For 6 crystals of space group Pmn2_1, the minimum direct gap, volume per atom and density given below were obtained from r2SCAN+D3(BJ)-ATM calculations carried out in the unnamed code.

```json
[
  {"crystal": "GaInSb2", "minimum direct gap (eV)": 0.17, "volume per atom (Å³)": 31.5, "density (g/cm³)": 5.65},
  {"crystal": "In2AsP", "minimum direct gap (eV)": 0.56, "volume per atom (Å³)": 26.8, "density (g/cm³)": 5.20},
  {"crystal": "ZnAg2SnS4", "minimum direct gap (eV)": 0.84, "volume per atom (Å³)": 22.7, "density (g/cm³)": 4.84},
  {"crystal": "Ag3AsS4", "minimum direct gap (eV)": 1.00, "volume per atom (Å³)": 22.0, "density (g/cm³)": 4.98},
  {"crystal": "Ga2AsP", "minimum direct gap (eV)": 1.67, "volume per atom (Å³)": 21.2, "density (g/cm³)": 4.80},
  {"crystal": "Al2AsP", "minimum direct gap (eV)": 1.73, "volume per atom (Å³)": 21.5, "density (g/cm³)": 3.09}
]
```

Minimum direct gap and density are negatively correlated in this set: crystals whose minimum direct gap is larger mostly have a lower density. This does not apply to every pair. Ag3AsS4 has a larger minimum direct gap than ZnAg2SnS4 (1.00 eV and 0.84 eV) and nevertheless a higher density (4.98 g/cm³ and 4.84 g/cm³). Averaged over the 3 crystals that contain phosphorus, the density is 4.36 g/cm³. For the remaining crystals the mean is 5.16 g/cm³.